# A comparison of minimum direct gaps across crystals that contain zinc

Here we consider 10 crystals that contain zinc and report their minimum direct gaps, which were calculated at the HSE06@PBE level with GPAW 26.7.0. Structural relaxation had been carried out beforehand with PBEsol, and these structures were used without change. Unlike the other columns, the mean atomic mass is fixed by the formula and needs no calculation.

```
crystal,structure,minimum direct gap (eV),mean atomic mass (u)
SrZnPF,P4/nmm,1.66,50.74
MgZnTe2,R3m,2.20,86.22
Zn5SeS4,Cm,3.03,53.41
MgZn3O4,P-43m,3.10,35.56
MgZnSeS,Pmm2,3.10,50.18
MgZn3O4,Pm,3.10,35.56
ZnGa4CdO8,F-43m,3.60,41.76
Mg4Zn3O7,Cm,4.48,28.95
Mg3ZnO4,Pmmm,5.42,25.29
Na2CaZnF6,P4/mmm,6.88,26.54
```

The minimum direct gap and the mean atomic mass broadly move in opposite directions: where the minimum direct gap is larger, the mean atomic mass is usually lower. Not every pair follows this pattern. Although ZnGa4CdO8 has a larger minimum direct gap than MgZn3O4 (P-43m), 3.60 eV versus 3.10 eV, its mean atomic mass of 41.76 u is higher than that of MgZn3O4 (P-43m), which is 35.56 u. At one end of the range stands Na2CaZnF6, with a minimum direct gap of 6.88 eV, and at the other SrZnPF, with 1.66 eV.